The band gap and mean nearest-neighbour distance of crystals that contain scandium

The following table summarises the band gap and mean nearest-neighbour distance obtained so far for 11 crystals that contain scandium. Every value comes from a calculation with PBEsol, run in Quantum ESPRESSO 7.5. As is usual for PBEsol, the calculated band gaps are expected to be smaller than those found by measurement. Whether each of these crystals can be prepared is not something the calculations can answer, and a number of them exist only on paper.

```
crystal	structure	band gap (eV)	mean nearest-neighbour distance (Å)
Sc2CN	P4/mmm	0.0	2.272
CaScGeH	P-6m2	0.0	2.365
Sc2GaInN4	P2/m	1.6	2.209
ScAl2Ga3N6	P-4m2	2.4	1.940
La2ScAlO6	Cm	3.1	2.021
ScAlN2	Imma	0.8	2.109
ScVO4	I4_1/amd	2.6	1.773
Sc2TlAs2P	P-6m2	0.0	2.582
Sc2CuGeN4	P-6m2	0.0	2.007
Li2Sc	I4/mmm	0.0	2.867
ScVAl2	Pmmm	0.0	2.691
```

The table suggests that a larger band gap goes, more often than not, with a smaller mean nearest-neighbour distance. This tendency does not hold everywhere. Sc2GaInN4 has a larger band gap than Sc2CuGeN4 (1.6 eV against 0.0 eV), yet its mean nearest-neighbour distance of 2.209 Å is larger than the 2.007 Å of Sc2CuGeN4. Of all the entries, Li2Sc shows the largest mean nearest-neighbour distance, namely 2.867 Å, and ScVO4 the smallest, namely 1.773 Å.